Calculated outward shift of the neighbours and maximum shift of a host atom of point defects in crystals that contain potassium

Listed here are 11 point defects in crystals that contain potassium with their outward shift of the neighbours and maximum shift of a host atom. All values were calculated with PET-OMat-S+D3(BJ) in UPET 0.3.1.

```
crystal  crystal structure                                      defect  mean outward shift of neighbours (Å)  max. shift of a host atom (Å)
KGa3                 I-4m2  K vacancy (19-fold site), cell of 23 atoms                                  -0.1                           1.25
K6Si2O7             P2_1/c   K vacancy (site 1 of 3), cell of 29 atoms                                   0.1                           0.48
KLuF4                 R-3m          K-on-Lu antisite, cell of 24 atoms                                   0.3                           0.36
KAuS                  Cmcm                 S vacancy, cell of 23 atoms                                  -0.2                           0.34
K2NiF4              I4/mmm                Ni vacancy, cell of 27 atoms                                   0.3                           0.32
KNaCl2              P4/mmm                Na vacancy, cell of 31 atoms                                   0.3                           0.26
KLaZnH6               P3m1   H vacancy (site 2 of 2), cell of 53 atoms                                   0.2                           0.22
K4ICl3               Pm-3m  K vacancy (next to 6 Cl), cell of 31 atoms                                   0.2                           0.20
KNiF3     cubic perovskite                Ni vacancy, cell of 39 atoms                                   0.2                           0.18
K2BrCl              P4/mmm                Cl vacancy, cell of 31 atoms                                   0.1                           0.11
KHgAs             P6_3/mmc                As vacancy, cell of 23 atoms                                  -0.1                           0.09
```

Sorting the entries by maximum shift of a host atom gives no recognizable pattern in the outward shift of the neighbours. Among these crystals, the largest maximum shift of a host atom belongs to the K vacancy in KGa3, at 1.25 Å, and the smallest to the As vacancy in KHgAs, at 0.09 Å.